Computed formation energy and elastic constant C12 for a set of crystals that contain beryllium

The table below lists the formation energy and elastic constant C12 of 11 crystals that contain beryllium, all calculated with PET-MAD-S 1.6 in UPET 0.3.1.

```
crystal             formation energy (eV/atom)  C12 (GPa)
Zn2BeS3 (P3m1)                         -1.0651         52
Be5TeS4 (I-4m2)                        -1.0332         35
Zn6BeHgS8 (P3m1)                       -0.9133         54
Be2Cd3Se4S (I-4m2)                     -0.7891         30
Be2CdN2 (P-3m1)                        -0.5811         85
BeCd4Te5 (R3m)                         -0.5090         29
Na2Be2SbAs (P-6m2)                     -0.3795         33
LiBeSb (P6_3/mmc)                      -0.2641         43
Be2SiSnAs4 (I-4)                       -0.2613         46
Be2PbP2 (P-3m1)                        -0.2004         37
LiBe2GePb (P4/nmm)                      0.1818         63
```

If you compare the formation energy with the elastic constant C12 crystal by crystal, no clear trend appears. The 4 crystals that contain sulfur have a mean formation energy of -0.9502 eV/atom, while the rest average -0.2877 eV/atom.